# Crystals that contain lutetium: volume per atom, density and band gap

The table lists the volume per atom, density and band gap of 11 crystals that contain lutetium, calculated with r2SCAN in the unnamed plane-wave code.

```
crystal     structure  volume per atom (Å³)  density (g/cm³)  band gap (eV)
SmLuIn2       Heusler                  27.1              8.5            0.0
LuTaS2          P-6m2                  20.9              8.3            0.0
LuYCu2        Heusler                  19.9              8.2            0.0
LuGa3      Cu3Au type                  18.1              8.8            0.0
Lu2Ga8Fe       P4/mmm                  17.0              8.6            0.0
LuSiO            R-3m                  16.2              7.5            0.9
LuScNb2O8       I-4m2                  13.5              5.5            4.1
LuScZr2O7        Imma                  12.4              6.2            2.6
LuNbGe2O8       I-4m2                  11.7              6.4            3.2
LuO2           P4/nmm                  10.7             10.7            0.0
LuScAl2O6       I-42m                   9.6              6.4            3.5
```

The band gap mostly falls as the density rises: a higher density tends to mean a smaller band gap. Compare LuScAl2O6 with LuScZr2O7: density 6.4 g/cm³ against 6.2 g/cm³, band gap 3.5 eV against 2.6 eV. The density of LuScAl2O6 is higher, and still its band gap is larger. The highest density in the table belongs to LuO2, 10.7 g/cm³, the lowest to LuScNb2O8, 5.5 g/cm³. Not all of these crystals need be makeable, and calculations of this kind cannot tell. Some exist only on paper.